## Maximum atomic spin moment, formation energy, lattice parameter a and degree of spin polarisation near the Fermi level of crystals with the cubic perovskite structure

This page collects 10 crystals with the cubic perovskite structure together with their maximum atomic spin moment, formation energy, lattice parameter a and degree of spin polarisation near the Fermi level, which we calculated with PBEsol using VASP.

| crystal | max. spin moment of an atom (μB) | formation energy (eV/atom) | a (Å) | degree of spin polarisation (%) |
|---|---|---|---|---|
| CeVO3 | 0.98 | -2.891 | 3.8114 | 72 |
| CeGaO3 | 0.98 | -2.580 | 3.8448 | 100 |
| TiVO3 | 2.71 | -1.996 | 3.7931 | 99 |
| MgCrO3 | 1.29 | -1.911 | 3.6730 | 69 |
| CaCoO3 | 1.77 | -1.801 | 3.7039 | 77 |
| SmAuO3 | 5.34 | -1.290 | 4.0560 | 92 |
| KCrBr3 | 3.65 | -1.171 | 5.1702 | 100 |
| LaFeS3 | 2.21 | -1.150 | 4.5053 | 71 |
| PrFeS3 | 2.23 | -1.007 | 4.4797 | 49 |
| YFeS3 | 2.18 | -0.851 | 4.4592 | 70 |

Looking at the lattice parameter a, the values span from 3.6730 Å for MgCrO3 to 5.1702 Å for KCrBr3. Crystals with a larger lattice parameter a mostly have a higher formation energy as well, although the trend is not strict. One exception to this is CeVO3, which has a larger lattice parameter a than MgCrO3 (3.8114 Å against 3.6730 Å), yet its formation energy of -2.891 eV/atom is lower than the -1.911 eV/atom of MgCrO3. The 6 crystals that contain oxygen have a mean lattice parameter a of 3.8137 Å, while the others average 4.6536 Å. Although the lattice parameter a of CeVO3 (3.8114 Å) is almost equal to that of TiVO3 (3.7931 Å), the two crystals differ markedly in formation energy: -2.891 eV/atom against -1.996 eV/atom.